### Computed Debye temperature and mean nearest-neighbour distance for elemental crystals

The table below lists the Debye temperature and mean nearest-neighbour distance of 10 elemental crystals, as calculated with WC in SIESTA.

```json
[
  {"crystal": "C (P6_3/mmc)", "elastic Debye temperature (K)": 2204.34, "mean nearest-neighbour distance (Å)": 1.55},
  {"crystal": "C (diamond)", "elastic Debye temperature (K)": 2201.52, "mean nearest-neighbour distance (Å)": 1.55},
  {"crystal": "Si (diamond)", "elastic Debye temperature (K)": 616.81, "mean nearest-neighbour distance (Å)": 2.37},
  {"crystal": "Fe (hcp)", "elastic Debye temperature (K)": 713.33, "mean nearest-neighbour distance (Å)": 2.39},
  {"crystal": "Ni (fcc)", "elastic Debye temperature (K)": 477.00, "mean nearest-neighbour distance (Å)": 2.46},
  {"crystal": "Co (fcc)", "elastic Debye temperature (K)": 521.15, "mean nearest-neighbour distance (Å)": 2.46},
  {"crystal": "Ge (diamond)", "elastic Debye temperature (K)": 342.21, "mean nearest-neighbour distance (Å)": 2.48},
  {"crystal": "Se (P3_221)", "elastic Debye temperature (K)": 237.00, "mean nearest-neighbour distance (Å)": 2.51},
  {"crystal": "W (bcc)", "elastic Debye temperature (K)": 379.33, "mean nearest-neighbour distance (Å)": 2.74},
  {"crystal": "Ti (fcc)", "elastic Debye temperature (K)": 322.61, "mean nearest-neighbour distance (Å)": 2.87}
]
```

The data indicate that Debye temperature and mean nearest-neighbour distance tend to move in opposite directions. A higher Debye temperature is mostly accompanied by a smaller mean nearest-neighbour distance. One exception is Fe, compared with Si. Although the Debye temperature of Fe is higher (713.33 K against 616.81 K), its mean nearest-neighbour distance (2.39 Å) is larger than that of Si (2.37 Å). Of the crystals in the table, C (P6_3/mmc) has the highest Debye temperature, at 2204.34 K, and Se has the lowest, at 237.00 K.